# Computed mean nearest-neighbour distance and maximum atomic spin moment for crystals of three elements

Here are 20 crystals of three elements. Their mean nearest-neighbour distance and maximum atomic spin moment were calculated with LDA in VASP.

| crystal | structure | mean nearest-neighbour distance (Å) | max. spin moment of an atom (μB) |
|---|---|---|---|
| CoPt6Si | P4/mmm | 2.71 | 1.95 |
| TiCo2Sn | Heusler | 2.57 | 0.76 |
| Co4CuAg3 | P-6m2 | 2.52 | 1.57 |
| MnPdSi | P-62m | 2.42 | 2.91 |
| Fe2CoNi | Pmmm | 2.39 | 1.70 |
| Fe5Co6Pt | Pmmm | 2.38 | 2.59 |
| CoWAs | P4/nmm | 2.34 | 0.17 |
| LaNdH6 | R-3m | 2.28 | 2.94 |
| CoNiSi | half-Heusler | 2.27 | 0.50 |
| MnCoP | Pnma | 2.20 | 2.14 |
| Ba3VO5 | I4/mcm | 2.18 | 0.71 |
| Nd2CuO4 | I4/mmm | 2.13 | 2.70 |
| TiCrN2 | P4/mmm | 2.05 | 2.04 |
| VOF | R-3m | 2.04 | 1.90 |
| Y2Ru2O7 | Fd-3m | 2.01 | 0.17 |
| Hf3VO8 | Pmm2 | 1.98 | 0.98 |
| VIr3O8 | C2/m | 1.92 | 0.50 |
| MnSnO4 | Cmmm | 1.90 | 2.66 |
| TiVO4 | P2_1/c | 1.89 | 0.80 |
| Mn2P2O7 | P2_1/c | 1.63 | 4.46 |

With almost equal mean nearest-neighbour distance (1.92 Å and 1.90 Å), VIr3O8 and MnSnO4 still differ clearly in maximum atomic spin moment (0.50 μB and 2.66 μB). Here the mean nearest-neighbour distance and the maximum atomic spin moment look unrelated. For the 4 entries that contain manganese, the maximum atomic spin moment averages 3.04 μB. The remaining ones average 1.37 μB.